# Density, maximum atomic spin moment and volume per atom of crystals of space group Cmc2_1 that contain oxygen

The table below lists the density, maximum atomic spin moment and volume per atom of 10 crystals of space group Cmc2_1 that contain oxygen, all calculated with PBEsol in VASP.

```
crystal   density (g/cm³)  max. spin moment of an atom (μB)  volume per atom (Å³)
Na2FeO3               3.0                               2.6                  14.0
Li2FeO3               3.1                               2.7                  10.6
Ca3Mn2O7              4.3                               2.6                  11.0
MgCo2O3               4.8                               2.5                  11.0
MgCu2O3               4.8                               0.5                  11.5
MnO                   4.9                               4.0                  12.0
NiO                   5.9                               1.3                  10.6
CoO                   5.9                               1.9                  10.5
TiTaO4                6.6                               0.8                  12.2
TaVO4                 7.2                               1.9                  11.4
```

Na2FeO3 has the largest volume per atom in the table at 14.0 Å³, and CoO the smallest at 10.5 Å³. Sorting by volume per atom tells little about density. The two look unrelated in this set. To get the density in g/cm³, divide the mean atomic mass (u) by the volume per atom (Å³) and multiply by 1.6605. The volume per atom hardly differs between MgCu2O3 (11.5 Å³) and TaVO4 (11.4 Å³), yet the density does: 4.8 g/cm³ against 7.2 g/cm³.